## Summary of effective electron mass and minimum direct gap for crystals that contain nickel

The table lists the effective electron mass and minimum direct gap of 9 crystals that contain nickel, calculated with PBEsol in VASP 6.6.1.

| crystal | structure | electron mass (mₑ) | minimum direct gap (eV) |
|---|---|---|---|
| YTaNi2Sn2 | R3m | 0.4 | 0.79 |
| Cs2Ni3P2I2 | Fmm2 | 0.8 | 1.35 |
| KNiPS4 | P4_2/mnm | 1.0 | 0.92 |
| Sr2NiTeO6 | C2/m | 1.2 | 0.93 |
| La2ZnNiO6 | R-3 | 1.8 | 1.00 |
| NiF2 | rutile | 2.1 | 1.14 |
| Ti2NiPtGe2 | R3m | 2.4 | 1.21 |
| CsNaNiF6 | F-43m | 3.4 | 1.72 |
| CsKNiF6 | F-43m | 3.7 | 1.75 |

A general tendency is seen: as the minimum direct gap becomes larger, the effective electron mass mostly becomes larger too. The tendency does not hold for Cs2Ni3P2I2 compared with La2ZnNiO6. With minimum direct gap values of 1.35 eV and 1.00 eV, their effective electron masses are 0.8 mₑ and 1.8 mₑ, so the effective electron mass of Cs2Ni3P2I2 is smaller. At the ends of the range of the effective electron mass stand CsKNiF6 (3.7 mₑ) and YTaNi2Sn2 (0.4 mₑ).